The data cover 14 point defects in crystals that contain sulfur. Their maximum shift of a host atom, defect formation energy and maximum gap near the Fermi level were computed in VASP 6.6.1 at the PBE level.

| crystal | crystal structure | defect | max. shift of a host atom (Å) | defect formation energy (eV) | max. gap near the Fermi level (eV) |
|---|---|---|---|---|---|
| Cd6Te2SeS3 | P3m1 | S vacancy (site 3 of 3), cell of 35 atoms | 0.8 | 2.41 | 0.3 |
| ZnHgSeS | R3m | Se vacancy, cell of 27 atoms | 2.2 | 1.75 | 0.8 |
| ZnHgS2 | R3m | Zn-on-Hg antisite, cell of 28 atoms | 0.2 | −1.47 | 0.5 |
| BeSO4 | I-4 | O vacancy, cell of 29 atoms | 0.3 | 3.01 | 5.7 |
| Mg2SeS | R-3m | Mg interstitial, cell of 29 atoms | 0.8 | 4.04 | 1.8 |
| Cd8Te6SeS | Pmm2 | Te vacancy (site 3 of 3), cell of 31 atoms | 0.9 | 2.29 | 1.0 |
| Mg2Zn3S5 | R3m | S vacancy (site 5 of 5), cell of 29 atoms | 0.5 | 3.77 | 1.8 |
| AlGaIn2S6 | R3 | Ga-on-In antisite (site 2 of 2), cell of 30 atoms | 0.1 | 0.08 | 0.6 |
| Cd5Te4S | R3m | S interstitial, cell of 31 atoms | 1.0 | 0.54 | 0.6 |
| Zn2CdS3 | P3m1 | S vacancy (site 4 of 6), cell of 35 atoms | 0.5 | 1.99 | 1.6 |
| WSeS | – | Se vacancy (site 3 of 3), sheet, cell of 26 atoms | 0.1 | 2.49 | 1.2 |
| KCrS2 | R-3m | S interstitial, cell of 29 atoms | 0.7 | 1.71 | 1.2 |
| Al5AgS8 | F-43m | S vacancy (next to 4 Al), cell of 27 atoms | 0.5 | 3.43 | 1.2 |
| NaS | P-62m | Na vacancy (site 2 of 2), cell of 35 atoms | 0.2 | 0.62 | 1.0 |

A higher defect formation energy tends to go with a larger maximum gap near the Fermi level. The rule does not hold for every pair. Against the trend, the maximum gap near the Fermi level of the S vacancy in Cd6Te2SeS3 is smaller than that of the Na vacancy in NaS, at 0.3 eV against 1.0 eV. This holds although the defect formation energy of the S vacancy in Cd6Te2SeS3 is higher, at 2.41 eV against 0.62 eV. The pure elements serve as the source and sink of exchanged atoms. All defects are neutral.